I calculated the minimum direct gap and formation energy of 20 crystals that contain mercury with r2SCAN, using VASP 6.6.1, and collected the results in the table below.

```
crystal              minimum direct gap (eV)  formation energy (eV/atom)
Zn2Hg3Te4Se (Imm2)                      0.15                      -0.344
MgHg4Te4Se (I-4)                        0.15                      -0.364
CuAgHgSiS4 (I-4)                        0.61                      -0.458
CdHgSeS (Ima2)                          0.28                      -0.487
Cd5HgTe6 (Cm)                           0.83                      -0.500
ZnHgSe2 (P3m1)                          0.24                      -0.507
BeCdHgSe3 (P3m1)                        0.64                      -0.529
Cd6HgTe6Se (Cm)                         0.78                      -0.531
Cd3HgSe2S2 (Cm)                         0.76                      -0.631
Cd4HgSe5 (I-4m2)                        0.62                      -0.648
Cd5HgSeS5 (Cm)                          1.10                      -0.689
HfCu2HgSeS3 (Cm)                        0.84                      -0.727
Mg2Cd3Hg3Se8 (P222)                     0.83                      -0.731
Mg2Cd3Hg3S8 (P222)                      1.32                      -0.780
Mg2Hg2SeS3 (R3m)                        0.99                      -0.882
Mg3Hg3SeS5 (P3m1)                       0.49                      -0.902
MgHgS2 (R3m)                            1.13                      -0.915
Mg5HgTe3S3 (P3m1)                       0.73                      -1.057
Mg5Hg3SeS7 (P3m1)                       0.94                      -1.081
HgPb2B2O6 (R-3m)                        2.16                      -1.664
```

I see a tendency for crystals with a larger minimum direct gap to have a lower formation energy, with some exceptions. Cd5HgTe6 has a larger minimum direct gap than Mg3Hg3SeS5 (0.83 eV against 0.49 eV), yet its formation energy is higher (-0.500 eV/atom against -0.902 eV/atom). I split the table into the 14 crystals that contain selenium and the others. The mean minimum direct gap is 0.63 eV for the first group and 1.13 eV for the second.